### Calculated formation energy and longitudinal speed of sound for crystals of three elements

This table holds formation energy and longitudinal speed of sound for 6 crystals of three elements, each obtained from PBEsol calculations run in SIESTA.

```
crystal,structure,formation energy (eV/atom),longitudinal speed of sound (km/s)
SrTiO3,P4/mbm,-3.43,8.2
Cu2AgRh,P2/m,0.19,5.0
Cd3SnS4,Pm-3m,-0.58,4.7
In3As2P,I-4m2,-0.21,4.3
Ge2TeSe,P4/mmm,-0.16,4.1
Li4I3Cl,Pm-3m,-1.57,3.4
```

Sorting by formation energy gives no recognizable pattern in longitudinal speed of sound. The longitudinal speed of sound ranges from 3.4 km/s for Li4I3Cl to 8.2 km/s for SrTiO3.